The work function and density of states near the Fermi level of 8 films that contain titanium were computed at the PBE level with CP2K. The table below gives the results. Before these calculations, the structures were relaxed with PBEsol.

| crystal | crystal structure | film | work function (eV) | DOS within 0.2 eV of the Fermi level (states/eV per atom) |
|---|---|---|---|---|
| Ti2CN(110) | P4/mmm | 10.6 Å | 3.4 | 0.32 |
| ZrTiSi4(110) | C2/m | 10.5 Å | 3.3 | 0.40 |
| Zr2Ti3N5(001) | C2/m | 19.5 Å | 2.1 | 0.45 |
| HfTi2N3(110) | I4/mmm | 8.7 Å | 2.4 | 0.46 |
| Ti2SnO3(11-20) | – | 8 Å, Sn at the surface | 3.7 | 0.48 |
| TiWN2(11-20) | P-6m2 | 8.5 Å | 4.3 | 0.53 |
| HfTi2Si6(100) | – | 7 Å, Hf at the surface | 3.7 | 0.65 |
| Ti3Pb(0001) | P6_3/mmc | 4.7 Å | 4.2 | 1.96 |

The largest work function in the table belonged to TiWN2(11-20) (4.3 eV), the smallest to Zr2Ti3N5(001) (2.1 eV). The density of states near the Fermi level mostly rose with the work function across the table. Ti2CN(110) (work function 3.4 eV, density of states near the Fermi level 0.32 states/eV per atom) and Zr2Ti3N5(001) (work function 2.1 eV, density of states near the Fermi level 0.45 states/eV per atom) did not fit: the crystal with the larger work function had the lower density of states near the Fermi level. Averaged over the 4 crystals that contain nitrogen, the work function was 3.0 eV, against 3.7 eV for the rest.